# Computed values of Debye temperature and density for crystals that contain germanium

The table lists the Debye temperature and density of 10 crystals that contain germanium, as calculated with SevenNet-0 in SevenNet.

```
crystal	elastic Debye temperature (K)	density (g/cm³)
SiGeSn2O8 (Immm)	634	6.036
ZrSiGeSnO8 (I-4m2)	574	5.192
MgHfCdGeO6 (R3)	495	7.052
ZrSi2GeN4O2 (P1)	473	3.664
Ni8Si7Ge (Pm)	356	6.199
Cd2GeSnO6 (R3)	353	6.694
Na8GeSnO6 (P1)	311	2.965
SiGe3 (P-4m2)	270	4.502
MgGeAsP (I2_12_12_1)	268	3.512
PdRuGe2 (P2_1)	184	9.608
```

Among the crystals listed, PdRuGe2 has the highest density, at 9.608 g/cm³, and Na8GeSnO6 the lowest, at 2.965 g/cm³. The values in the table give no indication of a clear link between the density and the Debye temperature.